**Mean nearest-neighbour distance and density across crystals of space group P2/m**

This table holds calculated values of mean nearest-neighbour distance and density for 16 crystals of space group P2/m. The calculations used SevenNet-l3i5 and were run in SevenNet 0.13.0. The mean atomic mass column is computed from the chemical formula alone.

| crystal | mean nearest-neighbour distance (Å) | density (g/cm³) | mean atomic mass (u) |
|---|---|---|---|
| TaWMo2 | 2.733 | 14.0 | 139.2 |
| FeNiPd2 | 2.639 | 9.9 | 81.8 |
| CoCu | 2.437 | 8.9 | 61.2 |
| Hf2TiMoO8 | 2.035 | 7.2 | 52.4 |
| MgZn2CdO4 | 2.181 | 6.3 | 41.4 |
| ZnReS4 | 2.364 | 6.2 | 63.3 |
| HfSi3O8 | 1.829 | 5.9 | 32.6 |
| Ge3C | 2.046 | 5.2 | 57.5 |
| CoNi2RuSi8 | 2.328 | 5.1 | 41.8 |
| Y2ScAlN4 | 2.272 | 5.1 | 38.2 |
| Si3SnO8 | 1.825 | 5.1 | 27.6 |
| LiSn | 3.016 | 5.0 | 62.8 |
| TiNbV2O8 | 1.972 | 4.6 | 30.9 |
| Li2FeCoO4 | 2.021 | 4.5 | 24.1 |
| Mg5ZnO6 | 2.125 | 4.0 | 23.6 |
| LiScNbS4 | 2.525 | 3.3 | 39.0 |

LiSn reaches the largest mean nearest-neighbour distance in the table (3.016 Å), while Si3SnO8 has the smallest (1.825 Å). Crystals with a higher mean atomic mass mostly have a larger mean nearest-neighbour distance as well.

Hf2TiMoO8 and Y2ScAlN4 go against this tendency. Hf2TiMoO8 has the higher mean atomic mass (52.4 u against 38.2 u), yet its mean nearest-neighbour distance, 2.035 Å, is smaller than that of Y2ScAlN4, 2.272 Å. ZnReS4 and LiSn have nearly the same mean atomic mass, 63.3 u and 62.8 u, but clearly different mean nearest-neighbour distances, 2.364 Å and 3.016 Å. A calculation of this kind does not establish that a crystal can be made. Several of the crystals listed exist only on paper.